Crystals of space group P-43m: volume per atom and band gap

We report the volume per atom and band gap of 7 crystals of space group P-43m. The values were obtained from PBE+D3(BJ) calculations in SIESTA. The calculations do not provide the mean atomic mass. It is obtained from the formula of each crystal.

| crystal | mean atomic mass (u) | volume per atom (Å³) | band gap (eV) |
|---|---|---|---|
| Hg4Te3Se | 158.0 | 33.674 | 0.00 |
| GaIn3As4 | 89.2 | 27.584 | 0.00 |
| ZnCd3Se4 | 89.8 | 26.747 | 0.86 |
| Al4SbAs3 | 56.8 | 24.637 | 0.80 |
| AlGa3P4 | 45.0 | 20.515 | 1.64 |
| Al3BN4 | 18.5 | 9.245 | 3.34 |
| AlB3N4 | 14.4 | 7.000 | 3.64 |

In most cases, the crystals with the larger volume per atom have the smaller band gap. A departure from this pattern appears for ZnCd3Se4 and Al4SbAs3. The volume per atom is larger for ZnCd3Se4 (26.747 Å³) than for Al4SbAs3 (24.637 Å³), yet the band gap is larger for ZnCd3Se4 (0.86 eV) than for Al4SbAs3 (0.80 eV). The 4 crystals that contain aluminium have a mean band gap of 2.35 eV, compared with 0.29 eV for the others.